Crystals of space group P-3m1: density and volume per atom

For 13 crystals of space group P-3m1 we calculated the density and volume per atom with PBE in VASP. The values are set out in the following table. Mean atomic mass is included for reference. It is set by the formula and is not a calculated quantity.

| crystal | mean atomic mass (u) | density (g/cm³) | volume per atom (Å³) |
|---|---|---|---|
| Zr2TeSe | 97 | 7.2 | 22.4 |
| Ti4W | 75 | 7.3 | 17.0 |
| Ga2S5 | 43 | 2.1 | 33.3 |
| La2Hf2O | 130 | 9.2 | 23.5 |
| Ga4Si | 61 | 5.5 | 18.5 |
| PtMo2Te2 | 128 | 9.6 | 22.2 |
| Ir2Ru | 162 | 18.7 | 14.3 |
| Li2Br3 | 51 | 3.5 | 24.0 |
| Be3Se2O | 33 | 3.2 | 17.3 |
| Nb2Cl3 | 58 | 4.2 | 23.1 |
| Rb | 85 | 1.5 | 92.0 |
| Al5TeO4 | 33 | 3.9 | 13.9 |
| SnBiO2 | 90 | 8.1 | 18.4 |

At the top of the range for density is Ir2Ru, with 18.7 g/cm³. At the bottom is Rb, with 1.5 g/cm³. On the whole, crystals with a higher mean atomic mass also have a higher density.

Rb and Al5TeO4 are an exception: the mean atomic mass of Rb is higher (85 u against 33 u), but its density of 1.5 g/cm³ is lower than that of Al5TeO4 (3.9 g/cm³). Rb has heavier atoms than Al5TeO4 yet the lower density. This is due to its larger volume per atom, 92.0 Å³ as opposed to 13.9 Å³.